The table lists the ionisation energy, electron affinity, surface energy and minimum direct gap of 16 films with (100) faces, calculated with PBE in GPAW.

| crystal | crystal structure | film | ionisation energy (eV) | electron affinity (eV) | surface energy (J/m²) | minimum direct gap (eV) |
|---|---|---|---|---|---|---|
| MgF2(100) | rutile | 7.0 Å | 9.46 | 3.08 | 0.6 | 6.498 |
| GeO2(100) | rutile | 8.9 Å | 8.38 | 6.45 | 0.8 | 1.922 |
| SnSiO4(100) | P2_1 | 13.9 Å | 8.08 | 5.56 | 0.3 | 2.561 |
| SnO2(100) | I-4 | 10.0 Å | 7.93 | 6.08 | 0.1 | 1.850 |
| ZrTiO4(100) | Pmn2_1 | 5.9 Å | 7.50 | 3.50 | 0.3 | 3.999 |
| TiO2(100) | I4_1/amd | 3.8 Å | 7.40 | 4.75 | 0.5 | 3.079 |
| Cd3Br4F2(100) | I4/mmm | 16.2 Å | 7.15 | 5.37 | 0.1 | 1.776 |
| ScTaO4(100) | Cmmm | 13.4 Å | 6.74 | 5.77 | 1.6 | 1.605 |
| Si2CN4(100) | Aea2 | 8.3 Å | 6.51 | 2.87 | 1.2 | 3.731 |
| AlBiO3(100) | C2/m | 11.8 Å | 5.89 | 3.42 | 0.2 | 2.580 |
| Al2GaAs3(100) | Imm2 | 4.1 Å | 5.50 | 3.67 | 0.5 | 1.923 |
| ZnCd2Te3(100) | I-4m2 | 6.9 Å | 5.23 | 3.78 | 0.2 | 1.457 |
| In3SbAsP(100) | Imm2 | 4.4 Å | 4.77 | 3.81 | 0.4 | 0.965 |
| YInN2(100) | P4/nmm | 6.9 Å | 3.87 | 3.62 | 1.6 | 0.251 |
| Sc5AlN6(100) | C2/m | 9.4 Å | 3.26 | 2.59 | 2.5 | 0.757 |
| Ba3SrBi2(100) | Immm | 10.6 Å | 2.42 | 2.25 | 0.3 | 0.215 |

The minimum direct gap is largest for MgF2(100) (6.498 eV) and smallest for Ba3SrBi2(100) (0.215 eV). In most cases, the crystal with the larger minimum direct gap also has the higher ionisation energy. Counterexample: Si2CN4(100) and GeO2(100). Minimum direct gap: 3.731 eV and 1.922 eV. Ionisation energy: 6.51 eV and 8.38 eV. So Si2CN4(100) has the larger minimum direct gap and yet the lower ionisation energy.